Values of density of states near the Fermi level and work function for 16 films with (11-20) faces are given below. They were calculated with SIESTA at the LDA level. The crystal structures were relaxed beforehand with r2SCAN.

\begin{tabular}{lrrrr}
\hline
crystal & crystal structure & film & DOS within 0.2 eV of the Fermi level (states/eV per atom) & work function (eV) \\
\hline
AgRu(11-20) & R-3m & 5.4 Å & 1.52 & 4.59 \\
Sc3S2(11-20) & R-3m & 3.6 Å & 1.48 & 2.90 \\
InNiAg(11-20) & P3m1 & 4.4 Å & 0.66 & 4.53 \\
TaNbCN(11-20) & P3m1 & 7.5 Å & 0.65 & 3.94 \\
NbWCN(11-20) & P3m1 & 5.8 Å & 0.63 & 4.18 \\
Zr2CS(11-20) & P6\_3/mmc & 6.8 Å & 0.56 & 3.43 \\
HfB2(11-20) & P6/mmm & 9.4 Å & 0.48 & 4.35 \\
In2TeSe(11-20) & R-3m & 6.4 Å & 0.47 & 4.72 \\
Ta2CN(11-20) & P3m1 & 9.7 Å & 0.45 & 4.09 \\
In2AsP(11-20) & R-3m & 7.8 Å & 0.44 & 4.93 \\
Hf4BiAsP2(11-20) & P-6m2 & 9.3 Å & 0.42 & 4.08 \\
Zr2Ti2C3N(11-20) & R-3m & 4.7 Å & 0.42 & 3.60 \\
WSiC2(11-20) & R3m & 9.3 Å & 0.40 & 4.77 \\
SrHfB2C2(11-20) & P-3m1 & 8.9 Å & 0.36 & 2.29 \\
Al6NiCuPt2(11-20) & P3m1 & 8.3 Å & 0.35 & 4.78 \\
Ag(11-20) & R-3m & 7.1 Å & 0.27 & 4.47 \\
\hline
\end{tabular}

No clear link between the density of states near the Fermi level and the work function is seen here. The mean work function is 4.73 eV for crystals that contain indium, of which there are 3. For the rest it is 3.96 eV. In2AsP(11-20) has the largest work function in the table, at 4.93 eV. SrHfB2C2(11-20) has the smallest, at 2.29 eV.